The mean nearest-neighbour distance, bulk modulus and shear modulus shown below were computed for 11 crystals of three elements using PBEsol in VASP.

| crystal | mean nearest-neighbour distance (Å) | bulk modulus (GPa) | shear modulus (GPa) |
|---|---|---|---|
| TaAlCo2 (P4/mmm) | 2.4995 | 218 | 99 |
| ScAlIr2 (P4/mmm) | 2.6759 | 212 | 99 |
| LiVO2 (P4/mmm) | 1.9281 | 198 | 77 |
| CsSbO3 (cubic perovskite) | 2.2394 | 128 | 93 |
| MgSc3C (Pm-3m) | 2.4760 | 89 | 49 |
| Al4As3P (Cm) | 2.4167 | 76 | 39 |
| Li2AlPd (F-43m) | 2.6140 | 75 | 34 |
| Y4Sb3P (Pm-3m) | 3.0027 | 70 | 42 |
| MgCdTe2 (P3m1) | 2.7956 | 39 | 12 |
| Cs3HF2 (Immm) | 2.9840 | 19 | 10 |
| Rb3BrCl2 (P-3m1) | 3.3045 | 16 | 8 |

Crystals with a higher shear modulus tend to have a higher bulk modulus as well. An example of an exception is provided by CsSbO3 and LiVO2. The shear modulus is higher for CsSbO3 (93 GPa) than for LiVO2 (77 GPa), but the bulk modulus is lower for CsSbO3, at 128 GPa against 198 GPa.